This table gives maximum atomic spin moment and formation energy for 7 crystals that contain sulfur. The values are not measured. They were calculated with vdW-DF-C09, using SIESTA. The column with the mean atomic mass was not calculated. It is obtained from the formula of each crystal.

```
crystal           mean atomic mass (u)  max. spin moment of an atom (μB)  formation energy (eV/atom)
FePS3 (C2/m)                        37                             3.057                       -0.36
VWTe2SeS (P3m1)                    100                             0.853                       -0.48
FeSnS3 (R3m)                        54                             1.297                       -0.52
VWTe2S2 (P3m1)                      92                             0.669                       -0.59
MnSnS3 (R3m)                        54                             2.806                       -0.65
VCrS4 (P-6m2)                       39                             0.388                       -1.07
Sr2IrS2O2 (Imm2)                    66                             0.000                       -1.74
```

Among these crystals, the maximum atomic spin moment ranges from 0.000 μB for Sr2IrS2O2 to 3.057 μB for FePS3. The table shows a tendency for the formation energy to increase with the maximum atomic spin moment. Some crystals do not fit this tendency. Compare MnSnS3 and VWTe2SeS. MnSnS3 has the larger maximum atomic spin moment, 2.806 μB against 0.853 μB. Its formation energy, however, is lower: -0.65 eV/atom against -0.48 eV/atom. If we take the 3 crystals that contain vanadium, their average maximum atomic spin moment is 0.637 μB. The remaining crystals average 1.790 μB.